# Calculated formation energy and density of crystals of space group Pmm2

Below are calculated formation energy and density for 16 crystals of space group Pmm2. The values come from PBEsol calculations run in VASP. The column for mean atomic mass is derived from the formula alone.

<table>
<tr><th>crystal</th><th>formation energy (eV/atom)</th><th>density (g/cm³)</th><th>mean atomic mass (u)</th></tr>
<tr><td>Hg4Te3S</td><td>-0.1354</td><td>7.863</td><td>152.15</td></tr>
<tr><td>Ru12WMo3</td><td>-0.0570</td><td>12.663</td><td>105.28</td></tr>
<tr><td>Al2In4Sb3As3</td><td>-0.1469</td><td>5.186</td><td>91.94</td></tr>
<tr><td>Ga2In2SbAs3</td><td>-0.1794</td><td>5.531</td><td>89.45</td></tr>
<tr><td>Zr3Zn</td><td>-0.0333</td><td>6.960</td><td>84.76</td></tr>
<tr><td>NiCu5Sn2</td><td>-0.0574</td><td>9.398</td><td>76.73</td></tr>
<tr><td>HfNiSi2</td><td>-0.5053</td><td>8.415</td><td>73.34</td></tr>
<tr><td>NiCu3</td><td>0.0195</td><td>9.350</td><td>62.33</td></tr>
<tr><td>TiTaAl3Co3</td><td>-0.2233</td><td>7.624</td><td>60.82</td></tr>
<tr><td>Cr2AuBiO6</td><td>-1.2816</td><td>8.334</td><td>60.59</td></tr>
<tr><td>Zr2SnPbO6</td><td>-2.5459</td><td>7.011</td><td>60.44</td></tr>
<tr><td>Ni3Cu3Si2</td><td>-0.3073</td><td>8.045</td><td>52.86</td></tr>
<tr><td>Ti2Al5W</td><td>-0.2707</td><td>5.592</td><td>51.81</td></tr>
<tr><td>TiVSiGe</td><td>-0.4183</td><td>5.805</td><td>49.88</td></tr>
<tr><td>ZrNb2GeO8</td><td>-2.5049</td><td>6.212</td><td>39.80</td></tr>
<tr><td>AlBAsN</td><td>-0.2980</td><td>4.339</td><td>31.68</td></tr>
</table>

Where the formation energy is higher, the mean atomic mass is usually higher too. The trend does not hold for NiCu3 compared with Al2In4Sb3As3. With a formation energy of 0.0195 eV/atom against -0.1469 eV/atom, NiCu3 still has the lower mean atomic mass, 62.33 u against 91.94 u. In the table, Zr2SnPbO6 has the lowest formation energy, -2.5459 eV/atom, and NiCu3 the highest, 0.0195 eV/atom. Splitting the table into the 3 crystals that contain oxygen and the rest gives mean formation energies of -2.1108 eV/atom and -0.2010 eV/atom.